## Ionisation energy, minimum direct gap and electron affinity calculated for films with (100) faces

For 15 films with (100) faces, the ionisation energy, minimum direct gap and electron affinity were calculated with revTPSS using VASP 6.6.1, and the results are collected in the table. The crystal structures had been relaxed beforehand with PBEsol.

| crystal | crystal structure | film | ionisation energy (eV) | minimum direct gap (eV) | electron affinity (eV) |
|---|---|---|---|---|---|
| GeSnO4(100) | Cmmm | 12.9 Å | 8.02 | 1.0 | 7.1 |
| Hf3Sn2O10(100) | – | 9 Å, Sn at the surface | 5.48 | 0.9 | 4.9 |
| MgTa2O6(100) | P4_2/mnm | 9.5 Å | 8.07 | 3.5 | 4.6 |
| Mg2SnO4(100) | Pbam | 7.8 Å | 6.52 | 2.1 | 4.6 |
| In2TeS(100) | Pmn2_1 | 8.4 Å | 5.34 | 1.3 | 4.3 |
| GePbSeS(100) | Pmn2_1 | 6.1 Å | 4.41 | 0.9 | 4.0 |
| TaNbO5(100) | Pmn2_1 | 7.7 Å | 6.49 | 3.0 | 3.9 |
| Mg2SiSnO6(100) | – | 10 Å, Sn at the surface | 6.35 | 2.5 | 3.8 |
| YSc2InN4(100) | I-4m2 | 11.6 Å | 3.64 | 1.1 | 2.5 |
| BaZnSO(100) | Cmcm | 9.8 Å | 4.53 | 2.3 | 2.3 |
| SiO2(100) | P4_12_12 | 7.6 Å | 8.04 | 5.9 | 2.1 |
| LaCuSeO(100) | P4/nmm | 8.0 Å | 3.59 | 1.6 | 2.1 |
| Cs3H3Br2F4(100) | – | 9 Å, Br at the surface | 6.39 | 4.5 | 1.9 |
| HfO2(100) | – | 9 Å, Hf at the surface | 5.02 | 3.5 | 1.6 |
| CsHF2(100) | – | 9 Å, F at the surface | 7.48 | 6.7 | 0.8 |

Crystals with a larger electron affinity mostly had a smaller minimum direct gap. The tendency did not hold for MgTa2O6(100) and YSc2InN4(100). Although the electron affinity of MgTa2O6(100) was larger (4.6 eV, compared with 2.5 eV), its minimum direct gap came out larger (3.5 eV, compared with 1.1 eV). The tendency was also broken by TaNbO5(100) and LaCuSeO(100). At 3.9 eV, the electron affinity of TaNbO5(100) was larger than the 2.1 eV of LaCuSeO(100), but the minimum direct gap of TaNbO5(100), at 3.0 eV, was larger than the 1.6 eV found for LaCuSeO(100).